**Films with (11-20) faces that contain iridium: work function, surface energy and mean nearest-neighbour distance**

Listed here are 8 films with (11-20) faces that contain iridium with their work function, surface energy and mean nearest-neighbour distance. I obtained every value from PBEsol calculations run in VASP.

| crystal | crystal structure | film | work function (eV) | surface energy (J/m²) | mean nearest-neighbour distance (Å) |
|---|---|---|---|---|---|
| PtIr(11-20) | R-3m | 8.2 Å | 5.280 | 2.68 | 2.6282 |
| Al3Ir(11-20) | R-3m | 8.6 Å | 4.322 | 1.68 | 2.5684 |
| NiPd2IrSi2(11-20) | P3m1 | 4.0 Å | 4.875 | 1.90 | 2.3198 |
| PdIr(11-20) | R-3m | 9.5 Å | 5.024 | 2.62 | 2.6362 |
| CoIrSi4(11-20) | R-3m | 3.9 Å | 4.934 | 1.67 | 2.2747 |
| IrRu(11-20) | R-3m | 6.7 Å | 4.569 | 3.39 | 2.5700 |
| IrRuSi4(11-20) | R-3m | 5.7 Å | 4.840 | 1.57 | 2.4026 |
| CuIr(11-20) | WC type | 5.3 Å | 5.159 | 2.56 | 2.4975 |

The surface energy is highest for IrRu(11-20) and lowest for IrRuSi4(11-20). On the whole, the surface energy rises with the mean nearest-neighbour distance, though not for every pair. PdIr(11-20) goes against this. Its mean nearest-neighbour distance is larger than that of IrRu(11-20) (2.6362 Å against 2.5700 Å), yet its surface energy is lower (2.62 J/m² against 3.39 J/m²). Although the mean nearest-neighbour distance of Al3Ir(11-20) (2.5684 Å) is close to that of IrRu(11-20) (2.5700 Å), their values of surface energy, 1.68 J/m² and 3.39 J/m², are well separated. Taking only the 3 crystals that contain silicon, the mean surface energy is 1.71 J/m², compared with 2.59 J/m² for all other entries.